# Crystals with the zinc-blende structure: lattice parameter a, formation energy and elastic constant C12

The table below lists the lattice parameter a, formation energy and elastic constant C12 of 15 crystals with the zinc-blende structure, all calculated with SevenNet-0 in SevenNet.

| crystal | a (Å) | formation energy (eV/atom) | C12 (GPa) |
|---|---|---|---|
| InSb | 6.6350 | −0.116 | 31.3 |
| MgTe | 6.5112 | −0.902 | 30.0 |
| InGe | 6.2327 | 0.163 | 37.1 |
| InAs | 6.1908 | −0.227 | 31.0 |
| HgS | 6.0106 | −0.130 | 42.1 |
| AlAs | 5.7284 | −0.497 | 52.1 |
| AlP | 5.5038 | −0.654 | 72.0 |
| CdO | 5.1479 | −1.030 | 81.9 |
| SnC | 5.0857 | 0.737 | 125.3 |
| ScN | 4.8975 | −1.687 | 130.7 |
| NbC | 4.8625 | −0.002 | 180.8 |
| ZnO | 4.6312 | −1.465 | 118.7 |
| GaN | 4.5457 | −0.512 | 151.1 |
| AlN | 4.4001 | −1.440 | 168.0 |
| SiC | 4.3784 | −0.282 | 156.9 |

As a general trend, a crystal with a larger lattice parameter a tends to have a lower elastic constant C12. The trend does not hold for ScN and ZnO. Although the lattice parameter a of ScN is larger (4.8975 Å against 4.6312 Å), its elastic constant C12 of 130.7 GPa is higher than the 118.7 GPa of ZnO. The mean elastic constant C12 is 33.1 GPa among the 3 crystals that contain indium and 109.1 GPa among those that do not.